Calculated values of the minimum optical phonon frequency, maximum zone-centre phonon frequency without LO shift and mean nearest-neighbour distance for 11 crystals that contain titanium are summarized below. The calculations used PBEsol as implemented in VASP.

```
crystal,structure,min. optical phonon at Γ (cm⁻¹),"max. phonon at Γ, no LO shift (cm⁻¹)",mean nearest-neighbour distance (Å)
TiPd2Sn,Heusler,89.4,180,2.7626
TiAl2Rh,P4/mmm,148.1,389,2.7390
TiPt,Pmma,71.1,258,2.7231
TiNbRu6,P4/mmm,118.8,237,2.6922
Ti2Al5Co,P4/mmm,143.0,394,2.6679
Ti2CuRu,P4/mmm,146.4,318,2.6305
TiTaS4,Cmmm,48.8,427,2.3779
ZrTiN2,R-3m,178.6,552,2.1706
Ti3C2N,I4/mmm,257.5,654,2.1219
SrTiN2,P4/nmm,112.0,812,2.0682
LiTiO2,I4_1/amd,224.3,516,2.0148
```

Crystals with a higher maximum zone-centre phonon frequency without LO shift tend to have a smaller mean nearest-neighbour distance, although the trend is not strict. An example that departs from the trend is TiAl2Rh. Its maximum zone-centre phonon frequency without LO shift of 389 cm⁻¹ lies above the 237 cm⁻¹ of TiNbRu6, yet its mean nearest-neighbour distance is larger: 2.7390 Å against 2.6922 Å. Of all entries, TiPd2Sn shows the largest mean nearest-neighbour distance and LiTiO2 the smallest, at 2.7626 Å and 2.0148 Å respectively.